**Calculated distance to the site's neighbours, density of states near the Fermi level and change in volume per atom for point defects in crystals that contain titanium**

The table below lists the distance to the site's neighbours, density of states near the Fermi level and change in volume per atom of 6 point defects in crystals that contain titanium, calculated with PBEsol in VASP 6.6.1.

```
crystal,crystal structure,defect,mean distance to neighbours (Å),DOS within 0.4 eV of the Fermi level (states/eV per atom),change in volume (%)
TiNbSi4,C2/m,16.7% W,2.6625,0.43,-0.35
Ti3Mo3Si2C4,P3m1,16.7% Hf,2.1926,0.45,1.81
TiAlNi2,Heusler,"Pb-doped, cell of 32 atoms",2.6719,0.75,2.17
ZrTi4N5,R-3m,20% B,2.1959,0.37,3.58
TiAlRu2,P4/mmm,25% Ag,2.6818,0.37,3.78
TiH2,fluorite,"Pb-doped, cell of 24 atoms",2.4618,0.46,8.85
```

Plotting the change in volume per atom against the density of states near the Fermi level for these entries gives no recognizable trend.